Calculated values of the maximum zone-centre phonon frequency without LO shift, minimum optical phonon frequency and bulk modulus are reported here for 11 crystals of space group C2/c. All calculations used MACE-MPA-0 as implemented in MACE 0.3.16.

```
crystal   max. phonon at Γ, no LO shift (cm⁻¹)  min. optical phonon at Γ (cm⁻¹)  bulk modulus (GPa)
HfSi2O6                                1045.26                             97.6               94.60
Zn3Sb2O8                                744.95                             34.2               34.67
Li2PbO2                                 744.14                           -130.0               40.71
LaBiO4                                  567.50                             88.0              108.46
PtP2                                    460.77                            101.8              158.89
Au2GeO2                                 407.33                             34.9               56.34
Al2AuBi2                                241.07                             28.7               54.69
CoCu3                                   237.19                            113.4              140.25
LaNbSe4                                 222.59                             16.2               42.02
Sr2ZnPd2                                157.50                             59.9               43.10
In2CuSn2                                145.23                             29.6               44.63
```

- In terms of minimum optical phonon frequency, CoCu3 (113.4 cm⁻¹) and Li2PbO2 (-130.0 cm⁻¹) mark the two ends of the range.
- Minimum optical phonon frequency and bulk modulus broadly go together in this set, with a higher minimum optical phonon frequency usually matched by a higher bulk modulus.
- Zn3Sb2O8 and Al2AuBi2 run against this tendency. The minimum optical phonon frequency of Zn3Sb2O8 is higher (34.2 cm⁻¹ against 28.7 cm⁻¹), yet its bulk modulus is lower (34.67 GPa against 54.69 GPa).

A negative number among the phonon frequencies below stands for an imaginary frequency, which marks the structure as unstable in its present form.